### A table of shear modulus and elastic constant C44 for crystals of space group R3m

For this exercise we took 7 crystals of space group R3m and calculated their shear modulus and elastic constant C44 with LDA, using GPAW 26.7.0. The results are in the table. Note for beginners: the mean atomic mass was obtained from the chemical formula alone, not from the calculations.

| crystal | mean atomic mass (u) | shear modulus (GPa) | C44 (GPa) |
|---|---|---|---|
| GeTe | 100.1 | 37.1 | 46.8 |
| AlBAs2 | 46.9 | 62.4 | 53.2 |
| GeS | 52.3 | 44.7 | 63.9 |
| NaAlSeS | 40.3 | 39.8 | 32.8 |
| Al2AsP | 40.0 | 44.1 | 38.8 |
| AlInAs2 | 72.9 | 34.0 | 29.9 |
| GeSe | 75.8 | 39.4 | 51.5 |

The elastic constant C44 and the shear modulus tended to move together. Crystals whose elastic constant C44 was higher mostly had a shear modulus that was higher. The trend did not hold for every pair. GeTe had the higher elastic constant C44 (46.8 GPa against 32.8 GPa), yet its shear modulus (37.1 GPa) was lower than that of NaAlSeS (39.8 GPa). It was also useful to average by group. For the 3 crystals that contain germanium, the mean elastic constant C44 came to 54.1 GPa, compared with 38.7 GPa for the remaining crystals. Looking down the elastic constant C44 column, we found the largest value for GeS (63.9 GPa) and the smallest for AlInAs2 (29.9 GPa).